### Numerical experiment: mean nearest-neighbour distance, ionisation energy, surface energy and band gap of films with (110) faces

r2SCAN calculations in VASP supplied the mean nearest-neighbour distance, ionisation energy, surface energy and band gap of the 12 films with (110) faces in the following table.

```
crystal       crystal structure    film  mean nearest-neighbour distance (Å)  ionisation energy (eV)  surface energy (J/m²)  band gap (eV)
SiGeO4(110)              C222_1  14.9 Å                                 1.64                     8.6                  1.140           4.93
HfSnO4(110)              I4_1md   9.6 Å                                 2.01                     8.2                  1.519           2.99
SnS2(110)                 I-42d   7.8 Å                                 2.34                     6.8                  0.605           2.03
HfO2(110)              I4_1/amd   8.4 Å                                 1.97                     6.6                  1.894           4.45
AlP(110)            zinc blende   3.9 Å                                 2.28                     6.3                  0.828           2.66
NaNO2(110)                 Imm2  14.8 Å                                 1.55                     6.0                  0.170           2.77
ZnSe(110)           zinc blende  11.9 Å                                 2.41                     6.0                  0.424           2.25
ZnSiP2(110)               I-42d   5.7 Å                                 2.22                     5.7                  1.010           0.48
Li2Se(110)         antifluorite  12.8 Å                                 2.54                     5.5                  0.506           3.71
InCuTe2(110)              I-42d   4.5 Å                                 2.59                     4.9                  0.311           1.21
YScInN3(110)               I4mm   7.0 Å                                 2.26                     3.8                  1.035           1.19
NbN(110)                 I4_1md   5.1 Å                                 2.11                     3.0                  2.952           0.26
```

On the whole, the ionisation energy is higher where the band gap is larger. An exception is Li2Se(110): its band gap is larger than that of SnS2(110) (3.71 eV against 2.03 eV), yet its ionisation energy is lower (5.5 eV against 6.8 eV). SiGeO4(110) shows the largest band gap in the table (4.93 eV), NbN(110) the smallest (0.26 eV).